Computed volume per atom, density and band gap of crystals that contain bismuth

We calculate the volume per atom, density and band gap of 9 crystals that contain bismuth with r2SCAN+D3(BJ), using the unnamed plane-wave code, and collect the results below. We take the mean atomic mass from the formula. It is not a calculation result. Whether all of these crystals can be made lies outside what these calculations show, and some of them exist only on paper.

```json
[
  {"crystal": "InBiO3", "structure": "R3c", "volume per atom (Å³)": 14.28, "density (g/cm³)": 8.648, "mean atomic mass (u)": 74.36, "band gap (eV)": 3.52},
  {"crystal": "BiSb3Se4S2", "structure": "Pm", "volume per atom (Å³)": 26.95, "density (g/cm³)": 5.879, "mean atomic mass (u)": 95.43, "band gap (eV)": 0.39},
  {"crystal": "MgBi2O6", "structure": "C2/m", "volume per atom (Å³)": 13.46, "density (g/cm³)": 7.380, "mean atomic mass (u)": 59.81, "band gap (eV)": 0.45},
  {"crystal": "Al2In2BiAs3", "structure": "Amm2", "volume per atom (Å³)": 27.30, "density (g/cm³)": 5.453, "mean atomic mass (u)": 89.67, "band gap (eV)": 0.00},
  {"crystal": "BiSbTeSe2", "structure": "Cm", "volume per atom (Å³)": 29.92, "density (g/cm³)": 6.841, "mean atomic mass (u)": 123.26, "band gap (eV)": 0.49},
  {"crystal": "K3Au3Bi2", "structure": "P-6m2", "volume per atom (Å³)": 28.90, "density (g/cm³)": 8.089, "mean atomic mass (u)": 140.77, "band gap (eV)": 0.00},
  {"crystal": "Ga2CdBi2", "structure": "Cmmm", "volume per atom (Å³)": 26.12, "density (g/cm³)": 8.515, "mean atomic mass (u)": 133.96, "band gap (eV)": 0.00},
  {"crystal": "BiSbTe3", "structure": "C2/m", "volume per atom (Å³)": 33.93, "density (g/cm³)": 6.985, "mean atomic mass (u)": 142.71, "band gap (eV)": 0.35},
  {"crystal": "Bi4Te5Se", "structure": "R3m", "volume per atom (Å³)": 33.97, "density (g/cm³)": 7.591, "mean atomic mass (u)": 155.29, "band gap (eV)": 0.71}
]
```

A larger volume per atom usually goes with a higher mean atomic mass in this set. Compare Al2In2BiAs3 and Ga2CdBi2. The volume per atom of Al2In2BiAs3 is larger, 27.30 Å³ against 26.12 Å³, yet its mean atomic mass of 89.67 u is lower than the 133.96 u of Ga2CdBi2. Splitting the table, the 3 crystals that contain tellurium give a mean volume per atom of 32.61 Å³, the remaining ones 22.84 Å³. Bi4Te5Se has the largest volume per atom in the table, at 33.97 Å³, and MgBi2O6 the smallest, at 13.46 Å³.